**Minimum direct gap, effective electron mass and effective hole mass of crystals that contain selenium from calculation**

We calculated the minimum direct gap, effective electron mass and effective hole mass of 6 crystals that contain selenium with PBE+D3(BJ), using PySCF, and collect the results in the table below.

| crystal | structure | minimum direct gap (eV) | electron mass (mₑ) | hole mass (mₑ) |
|---|---|---|---|---|
| In6Se5S | Cm | 0.3 | 0.071 | 0.116 |
| HgPbTeSe | P6_3mc | 0.6 | 0.536 | 0.505 |
| Ga4In4Se7S | P3m1 | 0.4 | 0.086 | 0.157 |
| Sn4Se5S3 | Pm | 0.8 | 0.289 | 0.699 |
| Sn4Se3S5 | P3m1 | 1.0 | 0.611 | 0.677 |
| GaInSe2 | P-3m1 | 0.4 | 0.081 | 0.140 |

In general, the minimum direct gap increases with the effective electron mass, so that a larger effective electron mass mostly goes along with a larger minimum direct gap. Comparing HgPbTeSe and Sn4Se5S3 shows a deviation from this behaviour, since HgPbTeSe combines a larger effective electron mass (0.536 mₑ against 0.289 mₑ) with a minimum direct gap that is smaller (0.6 eV against 0.8 eV). Values of the effective electron mass span the interval between 0.071 mₑ, found for In6Se5S, and 0.611 mₑ, found for Sn4Se3S5.